### Summary of band gap and volume per atom for crystals that contain rubidium

The following table contains calculated values of the band gap and volume per atom for 11 crystals that contain rubidium. The calculations were performed in GPAW with PBEsol. Unlike the other columns, the mean atomic mass derives from the chemical formula alone.

\begin{tabular}{lrrr}
\hline
crystal & band gap (eV) & mean atomic mass (u) & volume per atom (Å³) \\
\hline
RbNaCO3 (P3m1) & 2.966 & 28 & 15.77 \\
Rb4TiPtF12 (P-3m1) & 2.730 & 45 & 16.08 \\
Cs2RbAgF6 (Fm-3m) & 0.000 & 57 & 20.39 \\
Rb2Sn2O3 (R-3m) & 0.941 & 65 & 22.83 \\
RbIn6Ag4 (P-6m2) & 0.000 & 110 & 23.30 \\
Rb2Pd3S4 (Fmmm) & 1.094 & 69 & 24.23 \\
Rb2Pd3Se4 (Fddd) & 0.862 & 90 & 26.28 \\
Rb2CuBiCl6 (P-3m1) & 1.937 & 66 & 27.90 \\
CsRb7O4 (R3m) & 0.545 & 66 & 30.57 \\
CsRbPdBr6 (F-43m) & 0.498 & 89 & 31.70 \\
RbLi2BiI6 (Fm-3m) & 2.385 & 107 & 51.74 \\
\hline
\end{tabular}

Of the crystals in the table, RbLi2BiI6 has the largest volume per atom, at 51.74 Å³, and RbNaCO3 has the smallest, at 15.77 Å³. The data indicate that mean atomic mass and volume per atom tend to increase together. A higher mean atomic mass is mostly accompanied by a larger volume per atom. This does not hold for RbIn6Ag4 and CsRb7O4. The mean atomic mass is 110 u for RbIn6Ag4 and 66 u for CsRb7O4, whereas the volume per atom is 23.30 Å³ for RbIn6Ag4 and 30.57 Å³ for CsRb7O4, so that the volume per atom of RbIn6Ag4 is smaller.